# Comparison of substitution energy and density of states near the Fermi level across point defects in crystals that contain iridium

The values of substitution energy and density of states near the Fermi level shown here for 12 point defects in crystals that contain iridium come from r2SCAN calculations carried out in VASP.

```
crystal        crystal structure                      defect  substitution energy (eV)  DOS within 0.4 eV of the Fermi level (states/eV per atom)
VIr3                      I4/mmm  Ag-doped, cell of 32 atoms                     1.566                                                      0.706
Ir3Mo                   P6_3/mmc  Ni-doped, cell of 24 atoms                     0.578                                                      0.645
Y5Ir3                     P4/ncc  La-doped, cell of 32 atoms                     0.498                                                      0.634
PdIrGe                    P4/nmm  Al-doped, cell of 24 atoms                    −0.582                                                      0.624
ThGaIr                     P-62m  Cu-doped, cell of 27 atoms                     1.651                                                      0.577
IrO2                      rutile  Ga-doped, cell of 24 atoms                    −2.692                                                      0.452
Sc4Ir7Si6                  Im-3m  Hf-doped, cell of 34 atoms                     0.093                                                      0.391
IrSn2                   fluorite  Pt-doped, cell of 24 atoms                    −0.623                                                      0.388
Al4CuIr                     I422  Ga-doped, cell of 24 atoms                     0.378                                                      0.374
Ti2Al2RhIrRu2               I4mm  Ni-doped, cell of 32 atoms                     1.355                                                      0.301
LaIrSi3                     I4mm  Al-doped, cell of 25 atoms                     0.232                                                      0.288
TiNbIr2O8                   Cmmm   N-doped, cell of 24 atoms                     2.673                                                      0.231
```

The density of states near the Fermi level ranges from 0.231 states/eV per atom for N-doped TiNbIr2O8 up to 0.706 states/eV per atom for Ag-doped VIr3. We see no consistent pattern between the substitution energy and the density of states near the Fermi level among these entries. Defect energies here are for neutral defects, with atoms exchanged with the pure elements.